This table reports the band gap and effective electron mass of 11 crystals that contain indium, calculated with r2SCAN using VASP.

| crystal | band gap (eV) | electron mass (mₑ) |
|---|---|---|
| AlIn2SbAs2 (I-4m2) | 0.5 | 0.043 |
| AlGa2In3N6 (Amm2) | 0.9 | 0.280 |
| AlIn5As2P4 (P3m1) | 0.9 | 0.082 |
| Sc4InN5 (Immm) | 1.0 | 0.340 |
| AlGa2In2As3P2 (Cm) | 1.0 | 0.082 |
| Al2Ga3InAs5P (Cm) | 1.1 | 0.079 |
| AlGaInN3 (P6_3mc) | 1.3 | 0.172 |
| YAlIn2N4 (P1) | 1.4 | 0.186 |
| ScInSi2O7 (C2) | 4.3 | 0.549 |
| Sc3InO6 (Pc) | 4.4 | 0.611 |
| InF3 (ReO3 type) | 4.8 | 0.430 |

Among these crystals, Sc3InO6 has the largest effective electron mass, 0.611 mₑ, and AlIn2SbAs2 the smallest effective electron mass, 0.043 mₑ. Moving to entries with a larger band gap, one usually finds that the effective electron mass is larger as well. An exception is Al2Ga3InAs5P: its band gap (1.1 eV) is larger than that of AlGa2In3N6 (0.9 eV), yet its effective electron mass, 0.079 mₑ, is smaller than that of AlGa2In3N6 (0.280 mₑ).